**Lattice parameter c, phonon-limited resistivity at 300 K and mean nearest-neighbour distance of crystals of space group I4/mmm that contain phosphorus**

This table covers 12 crystals of space group I4/mmm that contain phosphorus. Their lattice parameter c, phonon-limited resistivity at 300 K and mean nearest-neighbour distance were calculated in the unnamed plane-wave code at the PBEsol level.

```
crystal    c (Å)  resistivity from phonons at 300 K (μΩ cm)  mean nearest-neighbour distance (Å)
BaNi2P2  11.8516                                      29.69                               2.4390
CaRh2P2   9.6497                                      54.54                               2.4487
BaRh2P2  12.5658                                      32.02                               2.5347
SrRh2P2  11.7147                                      31.79                               2.5139
LaRu2P2  10.5834                                      36.30                               2.4948
LaNi2P2   9.5168                                      23.13                               2.4381
CaRu2P2   9.6348                                      15.42                               2.4784
LiCu2P2   9.4286                                       9.76                               2.3646
BaRu2P2  11.9397                                      19.84                               2.5222
CaNi2P2   9.2575                                      12.36                               2.3967
CaPd2P2   9.6126                                      18.00                               2.4675
YNi2P2    9.3057                                      16.02                               2.3853
```

Looking across the table, lattice parameter c and phonon-limited resistivity at 300 K mostly move together, a larger lattice parameter c usually meaning a higher phonon-limited resistivity at 300 K. Compare BaRu2P2 and CaRh2P2: BaRu2P2 has the larger lattice parameter c, 11.9397 Å against 9.6497 Å, yet its phonon-limited resistivity at 300 K of 19.84 μΩ cm is lower than the 54.54 μΩ cm found for CaRh2P2. BaNi2P2 is another exception: its lattice parameter c of 11.8516 Å is larger than the 10.5834 Å of LaRu2P2, yet its phonon-limited resistivity at 300 K of 29.69 μΩ cm is lower than the 36.30 μΩ cm of LaRu2P2.